The table below lists 19 point defects in crystals that contain tin together with their change in volume per atom, density of states near the Fermi level and distance to the site's neighbours, all of which were calculated with r2SCAN in VASP.

| crystal | crystal structure | defect | change in volume (%) | DOS within 0.4 eV of the Fermi level (states/eV per atom) | mean distance to neighbours (Å) |
|---|---|---|---|---|---|
| Si5Sn | P3m1 | Al-doped, cell of 36 atoms | 0.3 | 0.08 | 2.5694 |
| Si2GeSnC2 | P3m1 | P-doped, cell of 24 atoms | 4.7 | 0.11 | 2.3823 |
| Si3GeSnC3 | P3m1 | Al-doped, cell of 32 atoms | −0.3 | 0.14 | 2.3173 |
| Si3Ge2Sn2C3 | P3m1 | Sb-doped, cell of 30 atoms | 0.6 | 0.14 | 2.2039 |
| Si2GeSn2 | Imm2 | 25% In | 5.9 | 0.17 | 2.7478 |
| MgCu4Sn | F-43m | Ga-doped, cell of 24 atoms | −0.2 | 0.18 | 2.9278 |
| Sn | diamond | 6.25% Al | −2.5 | 0.19 | 2.6945 |
| Ag12Sn3Sb | Pmm2 | 4.17% Mg | 0.3 | 0.24 | 2.9979 |
| CuAg5Sn2 | P2_1/m | 25% Bi | 2.6 | 0.25 | 3.0510 |
| Sc2SnS4 | P4/mmm | 12.5% N | −7.4 | 0.25 | 2.4209 |
| Cu2AuSn | Amm2 | 12.5% Li | 0.1 | 0.27 | 2.7994 |
| Cu3Sn | P6_3/mmc | 8.33% Pt | 1.7 | 0.30 | 2.7391 |
| Hf2SnC | P6_3/mmc | Ga-doped, cell of 32 atoms | −0.8 | 0.32 | 3.1690 |
| Ge3Sn | P-4m2 | 16.7% Al | 0.7 | 0.33 | 2.5082 |
| AuSn | NiAs type | Ru-doped, cell of 32 atoms | −1.7 | 0.35 | 2.7462 |
| MoSn3S8 | R-3m | Sb-doped, cell of 24 atoms | 0.7 | 0.39 | 2.6197 |
| SnSb | rock salt | Mg-doped, cell of 32 atoms | −0.6 | 0.44 | 3.0382 |
| Nb2SnC | P6_3/mmc | P-doped, cell of 32 atoms | 2.5 | 0.48 | 2.3740 |
| CoSn2 | I4/mcm | 6.25% Sb | 0.1 | 0.49 | 3.1418 |

- The two ends of the table in change in volume per atom are Si2GeSn2 with 25% In, with 5.9 %, and Sc2SnS4 with 12.5% N, with −7.4 %, the former having the largest change in volume per atom and the latter the smallest change in volume per atom.
- The distance to the site's neighbours does not appear to follow the change in volume per atom in any clear way for these crystals.
- The 5 crystals that contain germanium have a mean change in volume per atom of 2.3 %, compared with −0.4 % for the remaining ones.